Listed below are the maximum shift of a host atom and defect formation energy of 17 point defects in crystals that contain germanium. All values were obtained from calculations with PBEsol in the unnamed code.

<table>
<tr><th>crystal</th><th>crystal structure</th><th>defect</th><th>max. shift of a host atom (Å)</th><th>defect formation energy (eV)</th></tr>
<tr><td>Ti2SiGe</td><td>P2_1/m</td><td>Ti vacancy (site 4 of 4), cell of 31 atoms</td><td>0.16</td><td>2.621</td></tr>
<tr><td>W4Si7Ge</td><td>Amm2</td><td>Si vacancy (site 4 of 5), cell of 35 atoms</td><td>0.18</td><td>2.705</td></tr>
<tr><td>SiGeSn2O8</td><td>P2/m</td><td>Sn vacancy, cell of 47 atoms</td><td>0.20</td><td>10.899</td></tr>
<tr><td>Ge11Sn5</td><td>Pmm2</td><td>Sn vacancy (site 2 of 3), cell of 31 atoms</td><td>2.24</td><td>2.072</td></tr>
<tr><td>SiGe5N8</td><td>Cc</td><td>N vacancy (site 2 of 8), cell of 27 atoms</td><td>0.21</td><td>3.595</td></tr>
<tr><td>GeSe2</td><td>Fdd2</td><td>Se vacancy (site 2 of 3), cell of 35 atoms</td><td>1.04</td><td>0.906</td></tr>
<tr><td>Si3GeC2</td><td>Cmc2_1</td><td>Li interstitial, cell of 25 atoms</td><td>0.12</td><td>1.173</td></tr>
<tr><td>SiGe</td><td>Cm</td><td>Ge vacancy (site 3 of 5), cell of 29 atoms</td><td>0.48</td><td>3.399</td></tr>
<tr><td>CuIrGeS4</td><td>Imma</td><td>S vacancy (next to 1 Cu, 1 Ge and 2 Ir), cell of 27 atoms</td><td>0.53</td><td>3.150</td></tr>
<tr><td>Mg2TiGeO6</td><td>R3</td><td>Ge interstitial, cell of 41 atoms</td><td>0.62</td><td>5.076</td></tr>
<tr><td>GePb4C3</td><td>P-4m2</td><td>C vacancy (site 1 of 2), cell of 31 atoms</td><td>0.57</td><td>-3.249</td></tr>
<tr><td>NiPdGe</td><td>Pmn2_1</td><td>Ge-on-Pd antisite (site 1 of 2), cell of 24 atoms</td><td>0.21</td><td>1.724</td></tr>
<tr><td>Si4GeSn5</td><td>R3m</td><td>Si vacancy (next to 3 Ge and 1 Sn), cell of 29 atoms</td><td>1.94</td><td>-0.572</td></tr>
<tr><td>GeSn3O8</td><td>P2/m</td><td>Sn vacancy (site 1 of 2), cell of 47 atoms</td><td>0.08</td><td>12.544</td></tr>
<tr><td>Ge</td><td>P6_3/mmc</td><td>Ge vacancy, cell of 47 atoms</td><td>0.49</td><td>2.183</td></tr>
<tr><td>Si7Ge</td><td>R3</td><td>Si-on-Ge antisite, cell of 32 atoms</td><td>0.06</td><td>-0.182</td></tr>
<tr><td>CoNi2RuGe4</td><td>Pm</td><td>Co vacancy (site 2 of 2), cell of 31 atoms</td><td>0.10</td><td>1.119</td></tr>
</table>

Of the crystals listed, the Sn vacancy in Ge11Sn5 has the largest maximum shift of a host atom, at 2.24 Å, and the Si-on-Ge antisite in Si7Ge the smallest, at 0.06 Å. Within this table, the maximum shift of a host atom gives no clear indication of the defect formation energy.

For the defect energies, neutral defects were assumed, and atoms were taken as exchanged with the pure elements.